## Band gaps for a set of crystals of space group I-42m

In this exercise we work with 14 crystals of space group I-42m, whose band gaps were computed at the LDA (VWN) level in FLEUR. These values were computed on structures relaxed beforehand with r2SCAN. The mean atomic mass is not a calculated result: it follows directly from the formula.

```
crystal,mean atomic mass (u),band gap (eV)
BaSrZr2O6,50,3.44
BaZr2PbO6,62,3.23
Zn2AlCuS4,44,1.57
Mg2AlCuTe4,81,1.32
Mg2AlCuSe4,57,1.31
Zn2GaCuS4,49,1.16
Li2HgSiSe4,70,1.06
GaCd2AgS4,66,0.75
ZnCu2GeS4,49,0.37
GaInAg2S4,66,0.25
GaCd2AgSe4,90,0.17
GaInAu2S4,88,0.00
Au2HgSiSe4,117,0.00
Cu2HgSiSe4,84,0.00
```

If the rows are compared pairwise, the one with the larger band gap usually has the lower mean atomic mass. Mg2AlCuTe4 runs against this trend. Its band gap is larger than that of ZnCu2GeS4 (1.32 eV against 0.37 eV), yet its mean atomic mass is higher (81 u against 49 u). Turning to BaZr2PbO6 and Zn2GaCuS4, we meet another exception. The band gap is larger for BaZr2PbO6 (3.23 eV) than for Zn2GaCuS4 (1.16 eV), yet the mean atomic mass of BaZr2PbO6 is higher, at 62 u compared with 49 u for Zn2GaCuS4.